Calculated formation energy and net spin moment per atom of crystals that contain oxygen

We report here the formation energy and net spin moment per atom of 9 crystals that contain oxygen, as calculated at the PBE level in CP2K. The column for mean atomic mass requires no calculation, since it is fixed by the formula of each crystal. It should be borne in mind that some of these crystals are purely hypothetical, and calculations of this type do not reveal which of them can be made.

```
crystal      structure  formation energy (eV/atom)  net moment per atom (μB)  mean atomic mass (u)
Al3Fe3Se4O4        R3m                      -0.977                       0.7                 44.88
MgOsO3             R-3                      -1.457                       0.2                 52.51
BaFePbBiO6       F-43m                      -1.430                       0.3                 70.53
LaTiAl2O6       P4/mmm                      -2.728                       0.1                 33.67
Cr2BiAsO6           R3                      -1.411                       0.6                 48.39
Sr2RhS2O2         Imm2                      -1.472                       0.1                 53.47
NbCrO4          I4_1md                      -2.389                       0.5                 34.82
ZrHfTiVO8         Cmm2                      -3.024                       0.1                 41.38
MnO2            P4_2nm                      -1.722                       0.0                 28.98
```

Of the crystals considered, Al3Fe3Se4O4 has the highest formation energy, at -0.977 eV/atom, whereas ZrHfTiVO8, at -3.024 eV/atom, has the lowest. Broadly speaking, the net spin moment per atom follows the formation energy: where one is higher, the other is usually larger.

MgOsO3 and NbCrO4 depart from this pattern: with -1.457 eV/atom against -2.389 eV/atom, MgOsO3 has the higher formation energy, yet its net spin moment per atom of 0.2 μB is smaller than the 0.5 μB found for NbCrO4. With formation energies of -1.430 eV/atom and -1.411 eV/atom, BaFePbBiO6 and Cr2BiAsO6 are nearly matched, but the net spin moment per atom of BaFePbBiO6 is 0.3 μB and that of Cr2BiAsO6 is 0.6 μB.